None of the numbers below were measured. The Debye temperature, volume per atom and elastic constant C11 of these 14 crystals of three elements were calculated with revPBE in SIESTA. Mean atomic masses need no calculations of this kind, since the formula fixes them.

```
crystal,elastic Debye temperature (K),volume per atom (Å³),mean atomic mass (u),C11 (GPa)
CaSiO3 (cubic perovskite),923.8,9.6,23,310.26
Al3P2N (P3m1),567.7,17.5,26,153.35
ScGaO3 (R32),587.1,11.3,33,295.73
SnSiO4 (F-43m),291.8,23.7,35,104.78
YSc2N3 (P-3m1),739.0,12.8,37,353.84
NbSF2 (P4/mmm),443.6,20.1,41,236.30
TiNbC2 (P4/mmm),846.5,10.9,41,535.72
TiMoN2 (P-3m1),823.8,10.0,43,511.19
LaScO3 (cubic perovskite),559.9,13.8,46,308.13
CsNaF2 (R-3m),219.4,21.0,48,42.67
BaZrO3 (cubic perovskite),514.8,15.4,55,275.88
K4HgAs2 (R-3m),153.7,39.3,72,30.59
BaTaO3 (cubic perovskite),443.0,14.2,73,317.17
Pb2SeS (P3m1),170.9,30.4,131,57.62
```

Of all the crystals here, TiNbC2 has the highest elastic constant C11 (535.72 GPa) and K4HgAs2 the lowest (30.59 GPa). A larger volume per atom mostly comes with a lower elastic constant C11. The trend does not hold for BaTaO3 and ScGaO3. With 14.2 Å³ against 11.3 Å³, BaTaO3 is the one whose volume per atom is larger, but its elastic constant C11 is higher (317.17 GPa against 295.73 GPa).